## Films that contain germanium: calculated electron affinity, ionisation energy and band gap

For 11 films that contain germanium, the electron affinity, ionisation energy and band gap given below were obtained from HSE06@PBE calculations performed with GPAW. All structures used here were relaxed beforehand with PBE.

| crystal | crystal structure | film | electron affinity (eV) | ionisation energy (eV) | band gap (eV) |
|---|---|---|---|---|---|
| Ba6SiGeI4(010) | Fdd2 | 3.6 Å | 1.840 | 2.81 | 1.0 |
| SiGe(11-20) | wurtzite | 7.9 Å, H-capped | 2.838 | 5.16 | 2.3 |
| Si3Ge(001) | C2/m | 6.7 Å, H-capped | 3.186 | 5.63 | 2.4 |
| GeSnSe2(11-20) | R3m | 4.1 Å | 3.649 | 5.27 | 1.6 |
| HfGeO4(100) | I-4m2 | 5.8 Å | 3.692 | 7.74 | 4.0 |
| GeSe2(110) | I-42d | 6.4 Å | 4.172 | 6.30 | 2.1 |
| Al4GeO8(001) | C2/m | 22.8 Å | 4.243 | 7.94 | 3.7 |
| Si5Ge2C(100) | I-4 | 13.2 Å | 4.258 | 5.13 | 0.9 |
| Ge4Se5S3(100) | C2 | 5.1 Å | 4.346 | 5.79 | 1.4 |
| GeO2(001) | P4_12_12 | 11.0 Å | 5.843 | 9.50 | 3.7 |
| ZrGeO4(100) | Cmmm | 6.6 Å | 5.947 | 9.19 | 3.2 |

For most of the crystals, a higher ionisation energy goes together with a larger band gap. Not all crystals follow this pattern. The ionisation energy is higher for Ge4Se5S3(100) (5.79 eV) than for SiGe(11-20) (5.16 eV), whereas the band gap of Ge4Se5S3(100) (1.4 eV) is smaller than that of SiGe(11-20) (2.3 eV). Separating the 4 crystals that contain oxygen from the others gives mean values of the band gap of 3.7 eV and 1.7 eV, respectively.